## Exercise on point defects in crystals that contain carbon: distance to the site's neighbours and change in volume per atom

We start from 13 point defects in crystals that contain carbon. For each of them the table gives the distance to the site's neighbours and change in volume per atom, calculated at the PBE level with VASP.

| crystal | crystal structure | defect | mean distance to neighbours (Å) | change in volume (%) |
|---|---|---|---|---|
| BC2N | P222_1 | 12.5% S | 1.80 | 5.2 |
| TiTaSi2C4 | P3m1 | 25% P | 1.90 | −0.8 |
| HfSiC2 | P3m1 | 25% Ga | 2.04 | 2.3 |
| SiC | P6_3mc | Sb-doped, cell of 48 atoms | 2.07 | 1.9 |
| WSiC2 | R3m | B-doped, cell of 28 atoms | 2.09 | 0.8 |
| Ti2GeC | P6_3/mmc | Mo-doped, cell of 32 atoms | 2.13 | −0.4 |
| ZrWC | P3m1 | Mn-doped, cell of 27 atoms | 2.16 | −2.2 |
| SnC | P3m1 | 6.67% N | 2.23 | 0.5 |
| WMoC2 | P-3m1 | 25% In | 2.33 | 3.5 |
| TiTaNbC3 | P3m1 | Pb-doped, cell of 24 atoms | 2.35 | 3.5 |
| Ti3NbC4 | R-3m | 6.25% P | 2.36 | 3.0 |
| Hf2CN | C2 | Se-doped, cell of 36 atoms | 2.53 | 3.3 |
| YB2C2 | P4/mbm | Sr-doped, cell of 40 atoms | 2.78 | 1.9 |

Sorting the crystals by distance to the site's neighbours does not bring any order into the change in volume per atom.